**Table of formation energy and longitudinal speed of sound for crystals that contain aluminium**

Below are the formation energy and longitudinal speed of sound of 9 crystals that contain aluminium, all calculated with PET-OMAD-S in UPET.

```
crystal	structure	formation energy (eV/atom)	longitudinal speed of sound (km/s)
Al5AsP4	Cm	-0.54	7.12
Al3Sb2P	I-4m2	-0.22	5.18
Al2AsP	P-4m2	-0.49	6.44
AlGaIn4As5P	Cm	-0.24	4.37
Al3In3As5P	Cm	-0.31	4.70
TiAlPd2	Heusler	-0.77	5.10
Al2Ga4AsP2N3	C2	-0.48	6.52
YSc2AlN4	I4/mmm	-1.69	8.86
Al3SbAsP	Cm	-0.33	5.53
```

In terms of longitudinal speed of sound, the range runs from 4.37 km/s for AlGaIn4As5P up to 8.86 km/s for YSc2AlN4. On the whole, the formation energy falls as the longitudinal speed of sound rises in this table. Al2Ga4AsP2N3 doesn't follow this. Its longitudinal speed of sound is higher than that of TiAlPd2 (6.52 km/s against 5.10 km/s), yet its formation energy, −0.48 eV/atom, is higher than the −0.77 eV/atom of TiAlPd2.